The band gap and bulk modulus of 11 crystals that contain nitrogen were computed in the unnamed code at the rVV10 level and are listed here.

```
crystal,structure,band gap (eV),bulk modulus (GPa)
ThN,rock salt,0.00,173.47
AlB5N6,P-62m,3.75,124.01
ZnCN2,R-3m,1.94,112.18
Sc5InSbN5,P3m1,0.00,108.50
ZnCdC2N4,P-3m1,2.07,99.57
B3PN2,P6_3/mmc,0.00,97.19
AlN,P-6m2,1.87,90.62
B2PN,P-3m1,0.00,85.54
InBPN,P-6m2,0.48,63.55
H2SeC4N,P2_1/c,2.60,15.43
HgH4C3I2N,P-1,1.90,12.26
```

In this table, the band gap and the bulk modulus show no clear relation. Averaged over the 3 crystals that contain phosphorus, the band gap is 0.16 eV, against 1.77 eV for the rest. The band gap barely differs between AlN (1.87 eV) and HgH4C3I2N (1.90 eV), while the bulk modulus does: 90.62 GPa against 12.26 GPa.